# Calculated maximum shift of a host atom, defect formation energy and density of states near the Fermi level for point defects in crystals that contain zirconium

Here are 13 point defects in crystals that contain zirconium with their maximum shift of a host atom, defect formation energy and density of states near the Fermi level. The values come from r2SCAN calculations run in the unnamed code.

| crystal | crystal structure | defect | max. shift of a host atom (Å) | defect formation energy (eV) | DOS within 0.4 eV of the Fermi level (states/eV per atom) |
|---|---|---|---|---|---|
| ZrTa4C5 | C2/m | O interstitial, cell of 31 atoms | 0.35 | 1.5 | 0.256 |
| ZrSi2 | Cmcm | Zr vacancy, cell of 29 atoms | 0.19 | 2.0 | 0.228 |
| Zr3Ti4N7 | C2/m | Ti vacancy (site 2 of 2), cell of 41 atoms | 0.17 | 2.7 | 0.354 |
| Zr2Ta5C7 | C2/m | C vacancy (site 1 of 4), cell of 27 atoms | 0.12 | 1.0 | 0.283 |
| ZrHfC2 | R-3m | Hf vacancy, +1% biaxial strain in the (0001) plane, cell of 31 atoms | 0.11 | 10.0 | 0.281 |
| Zr2TaGe2 | P4/mbm | Ge-on-Zr antisite, cell of 40 atoms | 0.11 | 4.1 | 0.442 |
| ZrNbN2 | P-6m2 | Zr vacancy, cell of 35 atoms | 0.09 | 1.8 | 0.291 |
| Zr2WSi2 | P4/mbm | Si vacancy, cell of 29 atoms | 0.09 | 3.6 | 0.420 |
| Zr5Al2C3 | R-3m | C vacancy (site 1 of 2), cell of 29 atoms | 0.08 | 2.9 | 0.380 |
| ZrTi3Si4 | Pm | Zr-on-Ti antisite (site 2 of 3), cell of 32 atoms | 0.07 | −0.1 | 0.352 |
| ZrAg | P4/nmm | Ag vacancy, cell of 31 atoms | 0.07 | 1.0 | 0.547 |
| ZrCo2Si2 | I4/mmm | Co-on-Si antisite, cell of 25 atoms | 0.06 | 2.4 | 0.552 |
| Zr4O | R-3 | O vacancy (site 1 of 2), cell of 29 atoms | 0.04 | −0.1 | 0.642 |

On the whole, maximum shift of a host atom goes down as density of states near the Fermi level goes up: where the density of states near the Fermi level is higher, the maximum shift of a host atom tends to be smaller. This does not hold for the Ge-on-Zr antisite in Zr2TaGe2 and the Zr-on-Ti antisite in ZrTi3Si4, though: the density of states near the Fermi level of the Ge-on-Zr antisite in Zr2TaGe2 is higher (0.442 states/eV per atom compared with 0.352 states/eV per atom), yet its maximum shift of a host atom is larger than that of the Zr-on-Ti antisite in ZrTi3Si4 (0.11 Å compared with 0.07 Å). The highest density of states near the Fermi level belongs to the O vacancy in Zr4O (0.642 states/eV per atom), the lowest to the Zr vacancy in ZrSi2 (0.228 states/eV per atom).

All defects here are neutral. Their energies are for atoms exchanged with the pure elements.